Volume per atom, extinction coefficient at 193 nm and density for a set of crystals that contain tin

This section collects volume per atom, extinction coefficient at 193 nm and density for 11 crystals that contain tin. The values are results of PBEsol calculations carried out with VASP. Unlike the other columns, the mean atomic mass is taken from the formula and not from the calculations.

\begin{tabular}{lrrrrr}
\hline
crystal & structure & mean atomic mass (u) & volume per atom (Å³) & extinction coefficient at 193 nm & density (g/cm³) \\
\hline
MgSn2SeS2 & I4/mmm & 67.5 & 22.89 & 2.1 & 4.894 \\
Cu5Sn & R32 & 72.7 & 12.99 & 1.9 & 9.297 \\
ZnBeSn2As4 & I-42m & 76.4 & 23.48 & 2.4 & 5.405 \\
Ag2HgSnSe2S2 & Fmm2 & 94.6 & 25.60 & 1.9 & 6.138 \\
SnSe & rock salt & 98.8 & 26.29 & 1.5 & 6.242 \\
CdSnSe & Cmme & 103.4 & 25.06 & 1.6 & 6.849 \\
Ag3Sn & Imm2 & 110.6 & 18.32 & 1.6 & 10.024 \\
ZnIn2SnSb4 & I-42m & 112.6 & 32.86 & 2.0 & 5.690 \\
ZnIn2SnSb4 & Amm2 & 112.6 & 32.76 & 2.0 & 5.707 \\
Ag3Au3Sn2 & Pmn2\_1 & 144.0 & 18.44 & 1.7 & 12.963 \\
Au3Sn & Imm2 & 177.4 & 18.75 & 1.8 & 15.711 \\
\hline
\end{tabular}

Of all entries, SnSe shows the lowest extinction coefficient at 193 nm, 1.5, and ZnBeSn2As4 the highest, 2.4. The density and the extinction coefficient at 193 nm tend to move in opposite directions: a higher density usually comes with a lower extinction coefficient at 193 nm. Not every pair follows the rule. For Au3Sn the density is 15.711 g/cm³ and for SnSe it is 6.242 g/cm³, yet the extinction coefficient at 193 nm of Au3Sn (1.8) is higher than that of SnSe (1.5). Crystals that contain zinc, of which there are 3, show a mean extinction coefficient at 193 nm of 2.1, while the other crystals average 1.8. Although Ag2HgSnSe2S2 and SnSe are very close in density, at 6.138 g/cm³ and 6.242 g/cm³, their values of the extinction coefficient at 193 nm, 1.9 and 1.5, are clearly apart. Whether each of these crystals can be made is not answered by calculations of this type, and some exist only on paper.